The table below lists the maximum gap near the Fermi level and maximum atomic spin moment of 9 point defects in crystals that contain silicon, as calculated with PBE in CP2K 2026.2. Prior to these calculations, all structures were relaxed with PBEsol.

| crystal | crystal structure | defect | max. gap near the Fermi level (eV) | max. spin moment of an atom (μB) |
|---|---|---|---|---|
| HfSiO4 | Cmmm | 25% P | 0.217 | 0.797 |
| ZrSiC2 | P6_3mc | 25% Sc, +1% biaxial strain in the (0001) plane | 0.718 | 0.566 |
| Si3Ge3N8 | C2 | O-doped, cell of 28 atoms | 1.136 | 0.645 |
| Si5GeN8 | R-3m | Si vacancy (4-fold site), cell of 27 atoms | 2.063 | 0.034 |
| Si3N4 | I-43d | C-doped, cell of 28 atoms | 2.290 | 0.702 |
| Ba2SiO4 | Pnma | N-doped, cell of 28 atoms | 3.201 | 0.894 |
| Si2GeO6 | C2 | Ge vacancy, cell of 35 atoms | 3.217 | 0.909 |
| SiO2 | Ima2 | 6.25% N | 3.780 | 0.820 |
| SiCO4 | P1 | B-doped, cell of 24 atoms | 6.571 | 0.270 |

No clear relation between maximum atomic spin moment and maximum gap near the Fermi level is apparent in this table. At 6.571 eV, the maximum gap near the Fermi level of B-doped SiCO4 is the largest in this set. That of HfSiO4 with 25% P, at 0.217 eV, is the smallest.